Films that contain tantalum: work function and density of states near the Fermi level

For 13 films that contain tantalum, the table lists work function and density of states near the Fermi level as calculated at the PBE level in VASP.

| crystal | crystal structure | film | work function (eV) | DOS within 0.2 eV of the Fermi level (states/eV per atom) |
|---|---|---|---|---|
| TiTaAl4(010) | Amm2 | 7.9 Å | 4.3 | 0.519 |
| HfTaC2(10-10) | R-3m | 3.7 Å | 3.3 | 0.340 |
| Ta2V3B10(11-20) | – | 8 Å, Ta at the surface | 4.6 | 0.255 |
| TaNbP2(100) | Imm2 | 10.0 Å | 4.6 | 0.513 |
| TaNbWGe6(001) | – | 14 Å, W at the surface | 4.6 | 0.524 |
| TaAl12(001) | Im-3 | 7.7 Å | 4.2 | 0.404 |
| TiTa3NbC5(100) | – | 9 Å, Ti at the surface | 4.0 | 0.366 |
| Ta3CN2(010) | Amm2 | 18.4 Å | 4.4 | 0.349 |
| TaWMo(11-20) | P3m1 | 6.8 Å | 4.7 | 0.991 |
| La2ScTaTe2(100) | – | 9 Å, Ta at the surface | 3.0 | 1.048 |
| ZrTaC2(10-10) | R-3m | 4.7 Å | 4.2 | 0.659 |
| TaW2Mo2(110) | I4/mmm | 4.5 Å | 4.5 | 1.166 |
| TaAl(010) | Cmmm | 6.3 Å | 4.1 | 0.632 |

- The density of states near the Fermi level is highest for TaW2Mo2(110) and lowest for Ta2V3B10(11-20).
- In this set, knowing the work function of a crystal tells little about its density of states near the Fermi level.
- I find a mean density of states near the Fermi level of 0.894 states/eV per atom for the 3 crystals that contain tungsten and of 0.509 states/eV per atom for the remainder.